Mean nearest-neighbour distance and surface energy for films that contain tungsten

Using PET-MAD-S 1.6 as implemented in UPET 0.3.1, the mean nearest-neighbour distance and surface energy were calculated for 8 films that contain tungsten. The results are shown below.

```
crystal         crystal structure    film  mean nearest-neighbour distance (Å)  surface energy (J/m²)
NbWSi2Ge2(100)               C2/m   8.1 Å                                2.562                   1.58
NbW3(010)                    Cmmm   6.7 Å                                2.710                   3.20
CuPt2W(110)                P4/mmm   7.8 Å                                2.652                   2.57
TaWO4(100)                   Cmmm  14.0 Å                                1.966                   1.65
RuWP2(010)                 Pmn2_1  11.6 Å                                2.414                   2.39
Ta2W2Mo(110)                 I4mm   9.1 Å                                2.678                   3.05
Ti2WSi6(001)                 C222  19.4 Å                                2.538                   1.84
Ti2TaWN2(110)                P4mm   8.6 Å                                2.075                   1.74
```

On the whole, a higher surface energy goes with a larger mean nearest-neighbour distance in this table. Check RuWP2(010) and NbWSi2Ge2(100) for yourself. RuWP2(010) has the higher surface energy (2.39 J/m², against 1.58 J/m² for NbWSi2Ge2(100)), yet its mean nearest-neighbour distance (2.414 Å) is smaller than that of NbWSi2Ge2(100) (2.562 Å). Looking down the mean nearest-neighbour distance column, the largest value belongs to NbW3(010) (2.710 Å) and the smallest to TaWO4(100) (1.966 Å).